**Bulk modulus, elastic constant C44 and elastic constant C11 across crystals of space group P-4m2 that contain germanium**

Here are bulk modulus, elastic constant C44 and elastic constant C11 for 10 crystals of space group P-4m2 that contain germanium. All values come from SevenNet-l3i5 calculations run in SevenNet 0.13.0.

```
crystal     bulk modulus (GPa)  C44 (GPa)  C11 (GPa)
GePb2C                   46.49      14.82       64.0
Ge3Pb                    49.95      14.92       66.2
SiGeSn2                  55.39      25.81       88.3
Ge3Sn                    55.62      19.69       81.8
La2MnCoGe2               63.73       9.18      103.1
SiGe2Sn                  65.71      26.65      105.5
GeSn2C                   71.71      20.44       81.0
SiGe3                    72.39      36.18      121.1
Si14GeSn                 81.89      50.12      142.4
GeSnC14                 248.49     231.70      494.0
```

Elastic constant C11 and bulk modulus tend to go up together here: where the elastic constant C11 is higher, the bulk modulus is mostly higher as well. Compare SiGeSn2 with GeSn2C: elastic constant C11 is 88.3 GPa and 81.0 GPa, bulk modulus is 55.39 GPa and 71.71 GPa. So SiGeSn2 has the higher elastic constant C11 but the lower bulk modulus. GeSnC14 comes out with the highest bulk modulus, 248.49 GPa. The lowest bulk modulus belongs to GePb2C, at 46.49 GPa. Mean bulk modulus: 122.23 GPa for the 3 crystals that contain carbon, 63.53 GPa for all others.